Results for films with (111) faces: mean nearest-neighbour distance and electron affinity

Below are mean nearest-neighbour distance and electron affinity for 6 films with (111) faces. These are calculated values, obtained with PBE+D3(BJ) in CP2K.

| crystal | crystal structure | film | mean nearest-neighbour distance (Å) | electron affinity (eV) |
|---|---|---|---|---|
| Mg2Sn(111) | antifluorite | 3.9 Å | 2.86 | 3.44 |
| Ge3F(111) | – | 10 Å, H-capped, F at the surface | 2.11 | 6.99 |
| Rb2Se(111) | antifluorite | 9.2 Å | 3.49 | 1.24 |
| Ge3Cl(111) | – | 10 Å, H-capped, Cl at the surface | 2.32 | 5.63 |
| Ge3Br(111) | – | 10 Å, H-capped, Br at the surface | 2.40 | 5.27 |
| CeO2(111) | fluorite | 6.3 Å | 2.34 | 4.49 |

Of all crystals listed, Ge3F(111) has the largest electron affinity (6.99 eV) and Rb2Se(111) the smallest (1.24 eV). Crystals with a larger mean nearest-neighbour distance mostly have a smaller electron affinity. An exception: Ge3Br(111) has a larger mean nearest-neighbour distance than CeO2(111) (2.40 Å against 2.34 Å), yet its electron affinity of 5.27 eV is larger than the 4.49 eV of CeO2(111). Of the crystals listed, 3 contain germanium. Their mean electron affinity is 5.96 eV, against 3.06 eV for the others.